Table of work function, density of states near the Fermi level and maximum atomic spin moment for films with (110) faces

The table below lists the work function, density of states near the Fermi level and maximum atomic spin moment of 11 films with (110) faces, calculated with LDA in SIESTA 5.4.2. The crystal structures were relaxed beforehand with PBEsol, a different method from the one used for these values.

```
crystal       crystal structure    film  work function (eV)  DOS within 0.2 eV of the Fermi level (states/eV per atom)  max. spin moment of an atom (μB)
Ni3Pd(110)                 Pmmm   6.2 Å                 5.4                                                        1.9                              0.77
FeCo2Ge(110)            Heusler   4.0 Å                 4.8                                                        0.9                              2.91
Fe(110)                     bcc   9.9 Å                 4.9                                                        1.2                              2.48
Ni(110)                     fcc  14.7 Å                 4.4                                                        1.8                              0.74
Fe2NiPt(110)               Pmmm   6.3 Å                 5.2                                                        0.9                              2.84
CoMoSi(110)        half-Heusler   3.9 Å                 4.7                                                        1.2                              0.00
Mn2AlW(110)             Heusler   6.2 Å                 4.8                                                        1.0                              1.85
FeNiB(110)                 Fmmm   5.3 Å                 4.6                                                        0.8                              2.81
MnRh2Sn(110)            Heusler   4.4 Å                 4.7                                                        0.7                              3.79
Al2CoRu(110)             P4/mmm   6.2 Å                 4.9                                                        1.1                              0.43
FeCoNi2(110)               Pmmm   6.0 Å                 5.1                                                        1.0                              2.73
```

- In most cases, the crystal with the higher density of states near the Fermi level has the smaller maximum atomic spin moment.
- Against the tendency, the maximum atomic spin moment of Ni3Pd(110) is larger than that of CoMoSi(110) (0.77 μB against 0.00 μB), even though Ni3Pd(110) has the higher density of states near the Fermi level (1.9 states/eV per atom against 1.2 states/eV per atom).
- MnRh2Sn(110) has the largest maximum atomic spin moment in the table, 3.79 μB, and CoMoSi(110) the smallest, 0.00 μB.